## Niobium vacancies: outward shift of the neighbours, defect formation energy and maximum shift of a host atom

The table below lists the outward shift of the neighbours, defect formation energy and maximum shift of a host atom of 13 niobium vacancies, all calculated with PET-MAD-S 1.6 in UPET 0.3.1.

| crystal | crystal structure | defect | mean outward shift of neighbours (Å) | defect formation energy (eV) | max. shift of a host atom (Å) |
|---|---|---|---|---|---|
| NbSF2 | P4/mmm | Nb vacancy, cell of 31 atoms | 0.28 | 0.89 | 2.25 |
| ScNbC2 | R-3m | Nb vacancy, −0.5% biaxial strain in the (0001) plane, cell of 27 atoms | 0.14 | 9.22 | 0.15 |
| TaNb3N4 | Cm | Nb vacancy (site 2 of 3), cell of 23 atoms | 0.12 | 2.57 | 0.13 |
| Hf3Nb5N8 | Pmm2 | Nb vacancy (site 3 of 4), cell of 31 atoms | 0.07 | 2.23 | 0.09 |
| TiNbB2 | Amm2 | Nb vacancy, cell of 27 atoms | 0.02 | 4.93 | 0.11 |
| Nb3Ge | Pm-3n | Nb vacancy, cell of 31 atoms | −0.01 | 1.90 | 0.18 |
| HfTaNb2C4 | P4mm | Nb vacancy (site 1 of 2), cell of 31 atoms | −0.01 | 4.95 | 0.09 |
| NbC | rock salt | Nb vacancy, cell of 31 atoms | −0.02 | 4.10 | 0.04 |
| NbGe2 | P6_222 | Nb vacancy, cell of 26 atoms | −0.04 | 2.83 | 0.16 |
| NbP | I4_1md | Nb vacancy, cell of 35 atoms | −0.04 | 1.06 | 0.07 |
| Nb3Ir | Pm-3n | Nb vacancy, cell of 31 atoms | −0.05 | 2.26 | 0.30 |
| Nb5Si3 | P6_3/mcm | Nb vacancy (8-fold site), cell of 31 atoms | −0.10 | 0.99 | 0.11 |
| YNbNi2Sn2 | R3m | Nb vacancy, cell of 23 atoms | −0.40 | 2.71 | 1.72 |

There is no obvious tendency linking defect formation energy and maximum shift of a host atom among these crystals. Among the crystals, 3 contain carbon. Their defect formation energy averages 6.09 eV, and that of the other crystals averages 2.24 eV. These are neutral defects, and the energies count atoms as exchanged with the pure elements.